The table below lists the density and band gap of 13 crystals that contain yttrium, calculated with PBEsol in VASP 6.6.1.

| crystal | structure | density (g/cm³) | band gap (eV) |
|---|---|---|---|
| LaYHf2O7 | Imma | 7.9 | 3.7 |
| Li4YSbO6 | C2 | 4.5 | 3.6 |
| YSc2In2N5 | C2/c | 6.4 | 1.5 |
| YInN2 | Pmmn | 7.2 | 1.5 |
| Y2GaIn2N5 | R-3m | 7.2 | 1.2 |
| Y3CCl5 | P-62m | 3.7 | 0.9 |
| YInN2 | P-3m1 | 7.2 | 0.7 |
| YIn2N3 | Immm | 7.6 | 0.5 |
| YAl2CNO | R-3m | 4.2 | 0.3 |
| Y3ScNi4Bi4 | P-43m | 9.0 | 0.2 |
| Y2CoNiO6 | P4mm | 6.3 | 0.0 |
| Y3InAg2 | P-3m1 | 6.9 | 0.0 |
| Y5Pd2Bi | I4/mcm | 7.1 | 0.0 |

In this table, the band gap and the density show no clear relation. Looking at the density, Y3CCl5 is at the low end of the table with 3.7 g/cm³ and Y3ScNi4Bi4 at the high end with 9.0 g/cm³.